**The volume per atom, band gap and density of crystals that contain strontium**

For 13 crystals that contain strontium, the volume per atom, band gap and density come from calculations with RPBE in GPAW. The table collects them. The calculations do not give the mean atomic mass. It is derived from the formula of each crystal.

```
crystal            structure  volume per atom (Å³)  band gap (eV)  mean atomic mass (u)  density (g/cm³)
SrAuAs              P6_3/mmc                  26.5          0.000                119.84             7.50
SrLi2HfGe2             P-62m                  21.3          0.000                 70.88             5.53
Sr3LaSi8                 R32                  24.0          0.000                 52.20             3.62
SrSi2              CdI2 type                  24.5          0.000                 47.93             3.25
SrPd2As2              I4/mmm                  21.1          0.000                 90.06             7.07
Sr3CaSi8                 R32                  23.8          0.000                 43.97             3.07
NaSrP                  P-62m                  26.7          1.223                 47.19             2.94
BaSrTi2O6              Fm-3m                  13.0          1.775                 41.67             5.31
SrTiO3      cubic perovskite                  12.6          1.833                 36.70             4.84
Sr2HfSnO6             P4/mmm                  14.4          2.270                 56.84             6.54
BaSrTiSnO6             F-43m                  13.8          2.712                 48.75             5.87
Sr2TiSnO6              Fm-3m                  13.4          2.953                 43.78             5.43
SrHfO3                   R3m                  14.7          3.796                 62.82             7.08
```

The 6 crystals that contain oxygen have a mean band gap of 2.556 eV. The others have a mean of 0.175 eV. As a tendency, the band gap is smaller in crystals whose volume per atom is larger.

SrHfO3 and BaSrTi2O6 break the tendency. With 14.7 Å³, SrHfO3 has a larger volume per atom than BaSrTi2O6, which has 13.0 Å³. Yet the band gap of SrHfO3, 3.796 eV, is larger than that of BaSrTi2O6, 1.775 eV. NaSrP and SrLi2HfGe2 also break the trend. NaSrP has the larger volume per atom (26.7 Å³ against 21.3 Å³), but its band gap is larger (1.223 eV against 0.000 eV).

Band gaps from RPBE are usually smaller than measured ones.